**The transverse speed of sound, Poisson's ratio and mean nearest-neighbour distance of crystals that contain oxygen compared**

The transverse speed of sound, Poisson's ratio and mean nearest-neighbour distance of 9 crystals that contain oxygen were calculated with r2SCAN+rVV10 in VASP 6.6.1, and the results are collected in the following table.

```
crystal                    transverse speed of sound (km/s)  Poisson's ratio  mean nearest-neighbour distance (Å)
LaOF (half-Heusler)                                    2.98           0.3182                                 2.48
BaZrO3 (cubic perovskite)                              4.10           0.2462                                 2.28
Ba2ZrPbO6 (I4/m)                                       3.11           0.2903                                 2.24
ZnO (rock salt)                                        3.25           0.3307                                 2.13
SnO2 (Pa-3)                                            3.99           0.2827                                 2.08
InAuO2 (R-3m)                                          1.87           0.3915                                 2.08
ZrSn3O8 (R-3)                                          4.04           0.2923                                 2.07
ZrSnO4 (P2_1/c)                                        4.02           0.3065                                 2.07
Cu2O (Pn-3m)                                           0.76           0.4861                                 1.84
```

If we order the crystals by Poisson's ratio, the transverse speed of sound mostly decreases along the list, so a higher Poisson's ratio tends to come with a lower transverse speed of sound. A case that runs against it is ZrSn3O8, whose Poisson's ratio of 0.2923 exceeds the 0.2827 of SnO2, while its transverse speed of sound of 4.04 km/s is higher than the value for SnO2, 3.99 km/s.